## Point defects in crystals that contain silicon and their calculated density of states near the Fermi level, maximum shift of a host atom and defect formation energy

All density of states near the Fermi level, maximum shift of a host atom and defect formation energy values for the 17 point defects in crystals that contain silicon below were calculated in the unnamed plane-wave code at the PBE level.

| crystal | crystal structure | defect | DOS within 0.4 eV of the Fermi level (states/eV per atom) | max. shift of a host atom (Å) | defect formation energy (eV) |
|---|---|---|---|---|---|
| SiGe5Sn2 | R3m | Si-on-Ge antisite (site 2 of 5), cell of 32 atoms | 0.091 | 0.0 | 0.14 |
| Si9C | I-4m2 | Li interstitial, cell of 51 atoms | 0.096 | 0.2 | -0.01 |
| Si2GeC | Pmc2_1 | Si vacancy (site 2 of 2), cell of 31 atoms | 0.132 | 1.1 | 1.17 |
| PdPtSi | P-62m | Pd vacancy, cell of 26 atoms | 0.217 | 0.1 | 1.17 |
| Co3NiSi8 | I4/mmm | Si-on-Co antisite (site 2 of 2), cell of 24 atoms | 0.272 | 0.1 | 3.03 |
| LiRh2Si2 | P4/mbm | Rh vacancy, cell of 29 atoms | 0.286 | 0.1 | 2.36 |
| Ni3IrSi4 | Pm | Ir interstitial, cell of 33 atoms | 0.292 | 0.4 | 2.06 |
| CoNiSi4 | R-3m | Si vacancy (next to 1 Co and 3 Ni), cell of 35 atoms | 0.297 | 0.1 | 1.81 |
| Ni7IrSi6Ge2 | Pm | Si-on-Ge antisite (next to 1 Ir, 5 Ni and 2 Si), cell of 32 atoms | 0.298 | 0.1 | -0.50 |
| ZrTiSi4 | F222 | C interstitial, cell of 37 atoms | 0.319 | 0.3 | 1.70 |
| NiPdSi2 | P2_1/m | Ni interstitial, cell of 33 atoms | 0.321 | 0.2 | 0.12 |
| TaSiC2 | P6_3mc | Si-on-Ta antisite, cell of 32 atoms | 0.324 | 0.2 | -0.03 |
| WMoSi2Ge2 | Amm2 | Ge vacancy (next to 2 Ge, 2 Mo, 3 Si and 3 W), cell of 35 atoms | 0.327 | 0.2 | 1.65 |
| BaSi2 | CdI2 type | Si interstitial, cell of 55 atoms | 0.365 | 0.7 | 2.53 |
| Ti2Si3Ge | C2 | Si vacancy (next to 5 Si and 5 Ti), cell of 35 atoms | 0.463 | 0.1 | 2.38 |
| FeCoSi4 | R-3m | Fe vacancy, cell of 23 atoms | 0.490 | 0.0 | 1.46 |
| Ti2SiGe | C2/m | Si-on-Ge antisite, +2.4% biaxial strain in the (001) plane, cell of 36 atoms | 0.614 | 0.4 | -0.20 |

- The density of states near the Fermi level is highest for the Si-on-Ge antisite in Ti2SiGe, at 0.614 states/eV per atom, and lowest for the Si-on-Ge antisite in SiGe5Sn2, at 0.091 states/eV per atom.
- The values give no clear sign that the maximum shift of a host atom depends on the density of states near the Fermi level here.
- Taken separately, the 3 crystals that contain titanium average 0.465 states/eV per atom in density of states near the Fermi level, and the rest average 0.272 states/eV per atom.

Only neutral defects are treated, and the energies assume that atoms are exchanged with the pure elements.